## Crystals of space group C2/m compared by volume per atom, formation energy and density

For 10 crystals of space group C2/m, the volume per atom, formation energy and density were calculated with PET-MAD-S 1.6, using UPET 0.3.1, and the results are collected in the following table. Unlike the other quantities, the mean atomic mass is not calculated but derived from the chemical formula.

```
crystal,mean atomic mass (u),volume per atom (Å³),formation energy (eV/atom),density (g/cm³)
TiVSi4,35.2,13.4,-0.431,4.374
ZrTi2VC4,35.7,10.7,-0.875,5.570
Ti5SnN6,36.8,10.1,-1.482,6.068
Sc3InN4,38.2,11.7,-1.645,5.447
NaMgGa8,60.5,19.3,-0.107,5.218
ZrTaNbN3,67.9,11.3,-1.373,10.000
SrHfRu4Si4,78.3,16.3,-0.698,7.975
Lu3InN4,87.0,13.0,-1.591,11.118
Ti2W3,129.5,16.0,-0.114,13.396
W4Mo,166.3,15.9,-0.004,17.374
```

Of the crystals listed, W4Mo has the highest formation energy, at -0.004 eV/atom, and Sc3InN4 the lowest formation energy, at -1.645 eV/atom. As a rule, though with some exceptions, the crystals with a larger volume per atom are also those with a higher formation energy. Lu3InN4 departs from this trend. Its volume per atom is larger than that of ZrTi2VC4 (13.0 Å³ against 10.7 Å³), yet its formation energy is lower (-1.591 eV/atom against -0.875 eV/atom). Calculations such as these do not indicate whether all of the crystals can be made. Certain of them exist solely on paper.